Outward shift of the neighbours, maximum shift of a host atom, gap between filled and empty levels and defect formation energy of tellurium vacancies

The table below lists the outward shift of the neighbours, maximum shift of a host atom, gap between filled and empty levels and defect formation energy of 15 tellurium vacancies, calculated with r2SCAN in VASP.

| crystal | crystal structure | defect | mean outward shift of neighbours (Å) | max. shift of a host atom (Å) | gap between filled and empty levels (eV) | defect formation energy (eV) |
|---|---|---|---|---|---|---|
| Cu3TeS3Cl | R3m | Te vacancy, cell of 31 atoms | -0.207 | 0.536 | 0.000 | 1.80 |
| CdPbTeSe | R3m | Te vacancy, cell of 27 atoms | -0.115 | 0.465 | 0.222 | 1.88 |
| Pb2TeS | R-3m | Te vacancy, cell of 27 atoms | -0.111 | 0.148 | 0.394 | 2.43 |
| GeSb2Te4 | – | Te vacancy (next to 3 Ge and 3 Sb), sheet, cell of 27 atoms | -0.085 | 0.468 | 0.420 | 1.59 |
| Bi2Sb2Te5S | – | Te vacancy (site 3 of 5), sheet, cell of 19 atoms | -0.098 | 0.289 | 0.539 | 1.33 |
| ZnHgTeS | P3m1 | Te vacancy, cell of 35 atoms | -0.415 | 2.747 | 0.643 | 1.83 |
| SrGa2Te4 | Cccm | Te vacancy (site 1 of 2), cell of 27 atoms | 0.048 | 0.859 | 0.741 | 2.12 |
| MgPbTeSe | R3m | Te vacancy, cell of 27 atoms | -0.075 | 0.397 | 0.756 | 1.92 |
| MgTe | P6_422 | Te vacancy, cell of 23 atoms | -0.293 | 0.353 | 0.812 | 2.11 |
| Zn5HgTe6 | P3m1 | Te vacancy (site 4 of 6), cell of 35 atoms | -0.470 | 0.775 | 0.818 | 1.53 |
| KInTe2 | I4/mcm | Te vacancy, cell of 31 atoms | -0.272 | 0.367 | 1.062 | 2.23 |
| Zn4Te2SeS | P3m1 | Te vacancy (site 2 of 2), cell of 31 atoms | -0.108 | 1.088 | 1.177 | 3.13 |
| WTeSe | – | Te vacancy, sheet, cell of 35 atoms | -0.105 | 0.232 | 1.186 | 2.01 |
| Al2TeSe | – | Te vacancy, sheet, cell of 35 atoms | -0.373 | 0.465 | 1.305 | 2.41 |
| Zn2CdTe3 | P3m1 | Te vacancy (next to 4 Zn), cell of 23 atoms | -0.058 | 1.097 | 1.443 | 3.30 |

The outward shift of the neighbours ranges from -0.470 Å for the Te vacancy in Zn5HgTe6 to 0.048 Å for the Te vacancy in SrGa2Te4. Comparing the outward shift of the neighbours with the defect formation energy, there is no clear relation between them for this set of crystals. The defects are neutral, and their energies are for atoms exchanged with the pure elements.